# Volume per atom and minimum direct gap of crystals that contain selenium

The 6 crystals that contain selenium in the table are listed with their volume per atom and minimum direct gap. These were obtained from calculations with SG4 in VASP.

| crystal | structure | volume per atom (Å³) | minimum direct gap (eV) |
|---|---|---|---|
| LaLuSe3 | Pnma | 26.28 | 1.670 |
| AlAgSeS | I2_12_12_1 | 22.15 | 1.521 |
| ZnCdSeS | Pmm2 | 23.46 | 0.953 |
| AlAgSe2 | P-4m2 | 23.98 | 0.705 |
| Ba2HfSe2S2 | I4/mmm | 27.71 | 0.474 |
| Zr2Hf2SeS7 | Cm | 22.61 | 0.210 |

For these crystals, the minimum direct gap gives no clear indication of the volume per atom. The minimum direct gap ranges from 0.210 eV for Zr2Hf2SeS7 to 1.670 eV for LaLuSe3.